The following table brings together 15 crystals of space group I-42m, with formation energy and minimum direct gap for each, as calculated with PBEsol in the program CP2K 2026.2.

| crystal | formation energy (eV/atom) | minimum direct gap (eV) |
|---|---|---|
| ZrHf2TiS8 | −1.39 | 0.645 |
| KPb2BiO6 | −0.89 | 0.669 |
| BaAl2SnO6 | −2.38 | 0.901 |
| Al4SbAs3 | −0.33 | 1.035 |
| Rb3NbTe4 | −0.60 | 1.428 |
| LiAlCd2Se4 | −0.81 | 1.524 |
| BaTiAl2O6 | −2.78 | 1.768 |
| KLaTi2O6 | −3.10 | 1.893 |
| NaLaTi2O6 | −3.11 | 2.039 |
| Rb3NbS4 | −1.18 | 2.404 |
| BaHfAl2O6 | −3.00 | 3.357 |
| BaZr2PbO6 | −2.97 | 3.408 |
| Hf3TiO8 | −3.55 | 3.515 |
| Hf3SnO8 | −3.13 | 3.712 |
| ZrHf2SnO8 | −3.08 | 3.725 |

There is a general trend linking the two properties. Crystals whose minimum direct gap is larger mostly have a formation energy that is lower. Not every crystal follows suit. Although Rb3NbTe4 exceeds ZrHf2TiS8 in minimum direct gap, with 1.428 eV against 0.645 eV, its formation energy of −0.60 eV/atom is higher than that of ZrHf2TiS8, which is −1.39 eV/atom. Averaged over the 5 crystals that contain hafnium, the minimum direct gap comes to 2.991 eV. The remaining crystals average 1.707 eV.